Summary of density and volume per atom for crystals of space group P3m1

Listed below are 13 crystals of space group P3m1 together with their density and volume per atom. These values were obtained from HSE06 calculations in the unnamed plane-wave code.

| crystal | density (g/cm³) | volume per atom (Å³) |
|---|---|---|
| AlIn3P4 | 4.23 | 24.3 |
| Ga6SbAs4P | 5.14 | 23.5 |
| AlIn3P3N | 4.59 | 21.6 |
| InAgSeS | 6.49 | 21.4 |
| ZnS | 4.05 | 20.0 |
| AlGa3As3N | 4.95 | 19.9 |
| AlGaAg2S4 | 4.90 | 18.7 |
| NiAuPdSn | 11.01 | 18.1 |
| ScInN2 | 5.58 | 14.0 |
| ZrCuN2 | 6.35 | 12.0 |
| TiMoSiC3 | 4.83 | 11.9 |
| MgZnO2 | 4.25 | 11.9 |
| MgTiN2 | 3.86 | 10.8 |

The density ranges from 3.86 g/cm³ for MgTiN2 to 11.01 g/cm³ for NiAuPdSn. From these data, no systematic connection between volume per atom and density can be identified. Density follows directly from two quantities: the mean atomic mass and the volume per atom, the former divided by the latter. With u and Å³ as units, the factor 1.6605 gives g/cm³.